# Table of maximum atomic spin moment and band gap for crystals of three elements

This entry covers 8 crystals of three elements. Their maximum atomic spin moment and band gap come from PBEsol+U calculations run in VASP 6.6.1. The structures used here come from an earlier relaxation with PBEsol. The mean atomic mass in the table is not a calculated result. It follows directly from the formula.

| crystal | max. spin moment of an atom (μB) | mean atomic mass (u) | band gap (eV) |
|---|---|---|---|
| AlFeF5 (Immm) | 3.804 | 25.40 | 3.751 |
| Li2FeCl4 (Cmmm) | 3.744 | 30.22 | 3.304 |
| KNiF3 (I4/mcm) | 1.889 | 30.96 | 4.304 |
| GaFeO3 (R32) | 4.232 | 34.71 | 2.430 |
| InFeO3 (R32) | 4.237 | 43.73 | 2.282 |
| Gd2Ti2O7 (Fd-3m) | 6.844 | 47.48 | 3.452 |
| GdYGe2 (Amm2) | 6.943 | 97.85 | 0.000 |
| GdInPt4 (F-43m) | 6.893 | 175.40 | 0.000 |

Of all the crystals listed, GdYGe2 comes out with the largest maximum atomic spin moment (6.943 μB), while KNiF3 has the smallest (1.889 μB). In general, where the maximum atomic spin moment is larger, the mean atomic mass is higher too, with some exceptions. It does not hold for AlFeF5 and KNiF3. Here the crystal with the larger maximum atomic spin moment, AlFeF5 (3.804 μB against 1.889 μB), is also the one whose mean atomic mass is lower (25.40 u against 30.96 u). Although the maximum atomic spin moment is almost the same for GdYGe2 and GdInPt4, at 6.943 μB and 6.893 μB, the mean atomic mass differs clearly: 97.85 u against 175.40 u.